The following values are calculated, not measured: volume per atom, effective hole mass, minimum direct gap and formation energy for 6 crystals that contain silicon, obtained with LDA in VASP. LDA usually gives volumes slightly smaller than measured, and therefore densities slightly too high.

```
crystal	structure	volume per atom (Å³)	hole mass (mₑ)	minimum direct gap (eV)	formation energy (eV/atom)
SnSiO3	Amm2	12.71	1.066	2.391	-1.5538
Hf4TiSi2SnO16	P-4m2	11.35	7.569	3.759	-3.3817
Zn2SiO4	I-42m	11.93	1.681	3.246	-2.3297
Si7SnC8	P3m1	10.85	0.625	2.276	-0.0590
HfSiO4	I4_1/amd	10.48	2.275	5.810	-3.6367
SiS2O6	P2_1/c	11.71	2.381	5.223	-1.9748
```

The formation energy ranges from -3.6367 eV/atom for HfSiO4 to -0.0590 eV/atom for Si7SnC8. There is a general tendency for the minimum direct gap to be smaller in crystals whose formation energy is higher, with some departures. This does not hold for SiS2O6 and Hf4TiSi2SnO16. Although the formation energy of SiS2O6 is higher (-1.9748 eV/atom compared with -3.3817 eV/atom), its minimum direct gap is larger (5.223 eV compared with 3.759 eV).